On the bulk modulus, mean nearest-neighbour distance and shear modulus of crystals with the zinc-blende structure

Calculations with SIESTA at the PBEsol+D3(BJ) level furnish the bulk modulus, mean nearest-neighbour distance and shear modulus of the 10 crystals with the zinc-blende structure collected in the following table.

```json
[
  {"crystal": "InAs", "bulk modulus (GPa)": 61.26, "mean nearest-neighbour distance (Å)": 2.627, "shear modulus (GPa)": 26},
  {"crystal": "InSb", "bulk modulus (GPa)": 46.45, "mean nearest-neighbour distance (Å)": 2.806, "shear modulus (GPa)": 21},
  {"crystal": "HgS", "bulk modulus (GPa)": 66.09, "mean nearest-neighbour distance (Å)": 2.540, "shear modulus (GPa)": 13},
  {"crystal": "InP", "bulk modulus (GPa)": 69.01, "mean nearest-neighbour distance (Å)": 2.538, "shear modulus (GPa)": 31},
  {"crystal": "GaSb", "bulk modulus (GPa)": 55.97, "mean nearest-neighbour distance (Å)": 2.635, "shear modulus (GPa)": 32},
  {"crystal": "MgSe", "bulk modulus (GPa)": 51.14, "mean nearest-neighbour distance (Å)": 2.563, "shear modulus (GPa)": 15},
  {"crystal": "AlSb", "bulk modulus (GPa)": 58.00, "mean nearest-neighbour distance (Å)": 2.653, "shear modulus (GPa)": 29},
  {"crystal": "SiC", "bulk modulus (GPa)": 225.09, "mean nearest-neighbour distance (Å)": 1.885, "shear modulus (GPa)": 189},
  {"crystal": "HgTe", "bulk modulus (GPa)": 53.99, "mean nearest-neighbour distance (Å)": 2.815, "shear modulus (GPa)": 13},
  {"crystal": "MgO", "bulk modulus (GPa)": 124.22, "mean nearest-neighbour distance (Å)": 1.983, "shear modulus (GPa)": 41}
]
```

The bulk modulus is highest for SiC, with 225.09 GPa, and lowest for InSb, with 46.45 GPa. Taken as a whole, the table shows the mean nearest-neighbour distance decreasing as the bulk modulus increases, albeit not in every case. The tendency does not hold for AlSb and MgSe. Although the bulk modulus of AlSb is higher (58.00 GPa as against 51.14 GPa), its mean nearest-neighbour distance of 2.653 Å is larger than the 2.563 Å of MgSe.